**Computed mean nearest-neighbour distance, work function and surface energy of films that contain silicon**

For 12 films that contain silicon, the mean nearest-neighbour distance, work function and surface energy given here come from PBEsol calculations run in VASP.

```
crystal          crystal structure    film  mean nearest-neighbour distance (Å)  work function (eV)  surface energy (J/m²)
HfPtSi2(010)                Pmc2_1  13.6 Å                                 2.53                3.45                   2.67
ZrTiSi2Ge2(100)                 C2   6.5 Å                                 2.58                4.15                   1.74
TiSi(10-10)              NiAs type   5.9 Å                                 2.49                4.46                   1.49
TiMoSi2(100)                Pmn2_1   5.9 Å                                 2.44                4.49                   2.17
HfSiSe(100)                 P4/nmm   3.6 Å                                 2.51                4.54                   1.17
CoSi(001)                    P2_13  11.0 Å                                 2.29                4.61                   2.26
NiRuSiGe(010)               Pmn2_1  16.5 Å                                 2.35                4.62                   2.46
Ru2SiGe(100)                  P2_1  14.3 Å                                 2.42                4.66                   2.06
TiWSi4(010)                   Amm2   6.7 Å                                 2.51                4.69                   2.03
ZnRu2Si(110)                P4/mmm   8.2 Å                                 2.49                4.82                   2.22
VWSi4(110)                    C2/m  11.7 Å                                 2.52                5.00                   2.54
PtSi(100)                     Pnma  13.9 Å                                 2.40                5.09                   1.73
```

Knowing the work function of a crystal here says little about its surface energy. Similar work functions (4.46 eV for TiSi(10-10), 4.49 eV for TiMoSi2(100)) come here with clearly different surface energies, 1.49 J/m² and 2.17 J/m².